## Minimum optical phonon frequency, elastic constant C12 and shear modulus of crystals of two elements: calculated values

For 10 crystals of two elements, the minimum optical phonon frequency, elastic constant C12 and shear modulus given here were obtained from calculations with PET-OMAD-S, performed in UPET 0.3.1.

```
crystal	min. optical phonon at Γ (cm⁻¹)	C12 (GPa)	shear modulus (GPa)
LaCl3 (P6_3/m)	63	8.94	13.36
YAl2 (cubic Laves)	147	33.66	55.86
NbAl5 (R-3c)	155	37.12	81.49
PdTe2 (CdI2 type)	71	52.87	27.99
YSn3 (Cu3Au type)	72	59.87	9.10
Ag2Bi (R-3m)	51	60.61	19.42
GaPd (P2_13)	94	106.12	50.45
MoSi2 (I4/mmm)	274	110.61	158.76
Nb3Ir (Pm-3n)	107	129.72	85.28
ZrO2 (P4_2/nmc)	120	207.00	80.47
```

As a rule, though with some deviations, the crystals whose minimum optical phonon frequency is higher are also those whose shear modulus is higher. One deviation concerns YAl2 and Nb3Ir. The minimum optical phonon frequency is higher for YAl2, at 147 cm⁻¹ against 107 cm⁻¹, but the shear modulus of YAl2, 55.86 GPa, is lower than that of Nb3Ir, 85.28 GPa. The highest shear modulus in the table belongs to MoSi2, with 158.76 GPa. The lowest shear modulus is that of YSn3, with 9.10 GPa.